Below are maximum gap near the Fermi level and maximum atomic spin moment for 9 point defects in crystals that contain oxygen. The values come from WC calculations run in SIESTA. All crystals were relaxed with PBEsol first.

| crystal | crystal structure | defect | max. gap near the Fermi level (eV) | max. spin moment of an atom (μB) |
|---|---|---|---|---|
| Zn2GeSnO6 | R3 | Sn vacancy, cell of 39 atoms | 1.530 | 0.41 |
| Li2TaNbO6 | R3 | Nb vacancy, cell of 39 atoms | 2.035 | 0.99 |
| LiNbO3 | R-3 | Nb interstitial, cell of 41 atoms | 1.860 | 0.22 |
| Li2AlFeO4 | Pmn2_1 | O vacancy (site 1 of 3), cell of 31 atoms | 0.538 | 3.81 |
| Ba2TiMnO6 | Fm-3m | Na-doped, cell of 40 atoms | 0.860 | 2.34 |
| SnSiO4 | C222_1 | P-doped, cell of 24 atoms | 1.183 | 0.76 |
| Cs6CuAuO2 | P-6m2 | Cs vacancy (site 2 of 2), cell of 29 atoms | 1.520 | 0.24 |
| Ba2LaTaO6 | R-3 | Ba vacancy, cell of 39 atoms | 3.637 | 0.19 |
| SiO2 | C2 | As-doped, cell of 36 atoms | 2.585 | 0.75 |

Mostly, the maximum gap near the Fermi level is smaller in crystals whose maximum atomic spin moment is larger. The Nb vacancy in Li2TaNbO6 and the Cs vacancy in Cs6CuAuO2 go against this. The Nb vacancy in Li2TaNbO6 has the larger maximum atomic spin moment (0.99 μB against 0.24 μB), yet its maximum gap near the Fermi level is larger: 2.035 eV against 1.520 eV. Likewise, As-doped SiO2 does not follow the rule when set against the Nb interstitial in LiNbO3. Its maximum atomic spin moment is larger (0.75 μB against 0.22 μB), but its maximum gap near the Fermi level is larger (2.585 eV against 1.860 eV). The Ba vacancy in Ba2LaTaO6 has the largest maximum gap near the Fermi level in the table, 3.637 eV. The O vacancy in Li2AlFeO4 has the smallest, 0.538 eV.